### Crystals that contain cobalt: net spin moment per atom and volume per atom

Below you'll find net spin moment per atom and volume per atom for 10 crystals that contain cobalt. These are calculated values (RPBE, run in VASP).

| crystal | structure | net moment per atom (μB) | volume per atom (Å³) |
|---|---|---|---|
| Fe2Co3Ni3 | P-4m2 | 1.5 | 11.4 |
| CoSi | Pnma | 0.1 | 11.8 |
| Ti2CoSi | F-43m | 0.8 | 14.0 |
| CoRe2Si | F-43m | 0.5 | 13.6 |
| CoCu | P4/mmm | 0.9 | 11.9 |
| AlCo | P4/nmm | 0.5 | 12.8 |
| CoCu3 | Cu3Au type | 0.3 | 12.2 |
| CoSi | CsCl type | 0.3 | 11.0 |
| Co2SiGe | Pmn2_1 | 0.2 | 12.7 |
| Co2Ni2Pt3Ru | P4mm | 0.5 | 13.4 |

Comparing the net spin moment per atom with the volume per atom across the table, there is no clear pattern. Fe2Co3Ni3 has the largest net spin moment per atom in the table (1.5 μB), and CoSi (Pnma) has the smallest net spin moment per atom (0.1 μB). Averaged over the 5 crystals that contain silicon, the net spin moment per atom is 0.4 μB, compared with 0.7 μB for the others.